**Young's modulus, entropy at 298 K and elastic constant C33 of crystals of space group P3m1, as calculated**

The table below lists 9 crystals of space group P3m1 with their Young's modulus, entropy at 298 K and elastic constant C33. All of these values come from PET-OMAD-S calculations run in UPET 0.3.1.

```
crystal   Young's modulus (GPa)  entropy at 298 K (J/(K·mol of atoms))  C33 (GPa)
ScGaN2                      157                                     18     208.66
Al2AsP                       97                                     25     147.95
TiAlCu                       89                                     31     221.06
Ga2SbAs                      75                                     37     116.92
MgZn2S3                      69                                     29     121.52
AlInSbAs                     64                                     37      99.87
ZnHgS2                       59                                     37     123.17
In4SbAs3                     57                                     41      92.87
In2SbAs                      52                                     43      87.69
```

The elastic constant C33 spans from 87.69 GPa for In2SbAs up to 221.06 GPa for TiAlCu. The Young's modulus and the elastic constant C33 mostly go up together here. Where the Young's modulus is higher, the elastic constant C33 is usually higher too. Ga2SbAs and ZnHgS2 go against the trend. Ga2SbAs has the higher Young's modulus of the two (75 GPa versus 59 GPa), but its elastic constant C33 of 116.92 GPa is lower than the 123.17 GPa we get for ZnHgS2. The 4 crystals that contain antimony have a mean elastic constant C33 of 99.34 GPa. For the rest, the mean is 164.47 GPa.